Bulk modulus and elastic constant C33 of crystals that contain vanadium from calculation

Below are 18 crystals that contain vanadium. For each one, UPET calculations at the PET-MAD-S 1.6 level give the bulk modulus and elastic constant C33 shown.

| crystal | structure | bulk modulus (GPa) | C33 (GPa) |
|---|---|---|---|
| K6NbVSe8 | R3 | 17.6 | 29.10 |
| NaLiVBiO6 | R3 | 53.4 | 46.39 |
| V2Se8I | I422 | 20.7 | 106.93 |
| V2GaP | P6_3/mmc | 137.6 | 175.78 |
| YVCu2Si4 | P4mm | 116.6 | 182.49 |
| TaV6 | I4/mmm | 137.2 | 206.15 |
| Ba2VInO6 | P4/mmm | 143.2 | 234.57 |
| VSbC2 | P6_3mc | 151.9 | 252.07 |
| TaVRu2 | P4/mmm | 200.8 | 304.91 |
| VWC | I-4m2 | 251.5 | 351.67 |
| V2N | I4_1/amd | 240.9 | 371.57 |
| Ta5VC6 | P-3m1 | 250.1 | 386.64 |
| Ti3VC4 | I4/mmm | 245.8 | 520.90 |
| Nb2V3C5 | I4/mmm | 250.5 | 564.00 |
| Ta2V3CN4 | I4/mmm | 275.6 | 570.52 |
| NbVC2 | P4/mmm | 252.9 | 579.93 |
| TaNb2VN4 | P3m1 | 282.4 | 723.39 |
| Ta2VCN2 | P3m1 | 282.1 | 746.77 |

Sort the table by bulk modulus, and the elastic constant C33 mostly increases along with it. Compare VWC and Ti3VC4: the bulk modulus is 251.5 GPa for VWC and 245.8 GPa for Ti3VC4, while the elastic constant C33 is 351.67 GPa and 520.90 GPa. So VWC has the higher bulk modulus but a lower elastic constant C33.